Using Quantum ESPRESSO 7.5 with PBEsol, the distance to the site's neighbours, change in volume per atom and maximum gap near the Fermi level were calculated for 9 point defects in crystals that contain silicon, and the results are collected below.

```
crystal,crystal structure,defect,mean distance to neighbours (Å),change in volume (%),max. gap near the Fermi level (eV)
SrCaSi,Pnma,25% As,3.2633,-0.735,0.34
Si4SnC5,P3m1,"Ge-doped, cell of 30 atoms",1.9963,0.912,0.81
SiGeO4,Pmn2_1,6.25% N,1.8556,0.787,1.62
SrSi6N8,Imm2,"O-doped, cell of 30 atoms",1.6802,-0.315,3.00
SiO2,C2,4.17% N,1.6790,0.750,4.13
SiGe5N8,I-4,6.25% S,2.2589,4.836,1.23
Si5GeN8,I-4,6.25% S,2.1987,4.670,1.57
SiC,R3m,6.67% Al,1.9840,1.088,1.81
Si3Ge3N8,Pm,"In-doped, cell of 28 atoms",2.0186,3.377,2.94
```

The maximum gap near the Fermi level ranges from 0.34 eV for SrCaSi with 25% As to 4.13 eV for SiO2 with 4.17% N. Distance to the site's neighbours and maximum gap near the Fermi level broadly run against each other in this set, with a larger distance to the site's neighbours usually matched by a smaller maximum gap near the Fermi level.

The tendency does not hold for Si5GeN8 with 6.25% S compared with Ge-doped Si4SnC5. Although the distance to the site's neighbours of Si5GeN8 with 6.25% S is larger, 2.1987 Å as opposed to 1.9963 Å, its maximum gap near the Fermi level of 1.57 eV is larger than the 0.81 eV of Ge-doped Si4SnC5. Although their distance to the site's neighbours is almost equal, at 1.9963 Å for Ge-doped Si4SnC5 and 2.0186 Å for In-doped Si3Ge3N8, the two differ markedly in maximum gap near the Fermi level: 0.81 eV against 2.94 eV.